The table below lists the maximum atomic spin moment and gap between filled and empty levels of 9 point defects in crystals that contain titanium, all calculated with r2SCAN in GPAW.

```
crystal	crystal structure	defect	max. spin moment of an atom (μB)	gap between filled and empty levels (eV)
HfTi2Si3C6	P31m	16.7% B	0.2	0.017
MgTiO3	R-3	16.7% P	0.3	0.863
TiZn2O4	P4_322	H interstitial, cell of 29 atoms	0.4	0.327
Mg2TiSiO6	R3	Ti vacancy, cell of 39 atoms	0.4	0.000
Ba2SrTi3O9	Amm2	Ti vacancy (site 2 of 2), cell of 29 atoms	0.5	0.000
TiGeO4	P-42_1m	Nb-doped, cell of 24 atoms	0.5	0.000
HfTiS4	Pc	Cl-doped, cell of 24 atoms	0.7	0.086
TiSiO4	C2/m	Ti vacancy, cell of 35 atoms	0.7	0.772
MgTiN2	Pnma	12.5% V	0.8	0.312
```

The maximum atomic spin moment does not follow the gap between filled and empty levels in any recognizable way across these crystals.